**Films with (111) faces: band gap, electron affinity and ionisation energy**

Below are the band gap, electron affinity and ionisation energy of 15 films with (111) faces, as calculated using HSE06@PBE in GPAW 26.7.0. The geometries used here are those obtained from an earlier relaxation with PBE.

```
crystal        crystal structure                               film  band gap (eV)  electron affinity (eV)  ionisation energy (eV)
CaF2(111)               fluorite                              6.4 Å            8.6                   1.264                     9.8
SrF2(111)               fluorite                             10.2 Å            8.3                   1.156                     9.5
BaF2(111)               fluorite                             14.4 Å            8.1                   0.933                     9.0
Ca2HF3(111)                    –             13 Å, H at the surface            5.7                   1.131                     6.8
Ca2BrF3(111)                   –            13 Å, Br at the surface            5.4                   2.931                     8.3
PbF2(111)               fluorite                              3.5 Å            5.0                   3.065                     8.1
CdF2(111)               fluorite                             15.9 Å            5.0                   4.970                    10.0
Li2O(111)           antifluorite                             21.4 Å            4.3                   0.912                     5.2
Tl2SnCl6(111)              Fm-3m                             17.8 Å            3.8                   4.507                     8.3
Rb2TeCl6(111)              Fm-3m                             18.3 Å            3.5                   3.252                     6.7
Cd3H2F4(111)                   –             10 Å, H at the surface            3.3                   3.128                     6.4
Cd3Br2F4(111)                  –            10 Å, Br at the surface            3.1                   4.817                     7.9
SrH2(111)               fluorite                             16.9 Å            2.2                   2.429                     4.6
Si4Cl(111)                     –  13 Å, H-capped, Cl at the surface            1.5                   4.584                     6.1
Cs2SnI6(111)               Fm-3m                              7.0 Å            1.5                   4.963                     6.4
```

Splitting the table, the 9 crystals that contain fluorine give a mean band gap of 5.8 eV and the others 2.8 eV. A larger band gap tends to go with a higher ionisation energy, although not in every case. This does not hold for every pair. Li2O(111) has the larger band gap (4.3 eV against 3.1 eV for Cd3Br2F4(111)), yet its ionisation energy is lower: 5.2 eV against 7.9 eV.